Calculated densities of states near the Fermi level of crystals of three elements

For 8 crystals of three elements, the densities of states near the Fermi level were calculated with rSCAN, using VASP 6.6.1. The values are given in the table below. Prior to these calculations, all structures were relaxed with r2SCAN. It should be noted that the mean atomic mass is taken from the formula rather than from the calculations.

```
crystal            mean atomic mass (u)  DOS within 0.2 eV of the Fermi level (states/eV per atom)
TaNbSi2 (P-6m2)                      83                                                        0.8
Ti2InN (P6_3/mmc)                    56                                                        0.5
Ti3NiS6 (R-3)                        39                                                        0.3
In3Ni2Pd (Cmmm)                      95                                                        0.5
MgScGe (P6_3/mmc)                    47                                                        0.4
Si6GeC (Cm)                          32                                                        0.1
HfTiN (Pmn2_1)                       80                                                        0.4
Al4Sb3P (Cmmm)                       63                                                        0.5
```

A higher density of states near the Fermi level tends to go with a higher mean atomic mass in this table. This does not hold for Ti2InN and HfTiN. The density of states near the Fermi level of Ti2InN is higher (0.5 states/eV per atom against 0.4 states/eV per atom), but its mean atomic mass is lower (56 u against 80 u). The density of states near the Fermi level ranges from 0.1 states/eV per atom for Si6GeC to 0.8 states/eV per atom for TaNbSi2.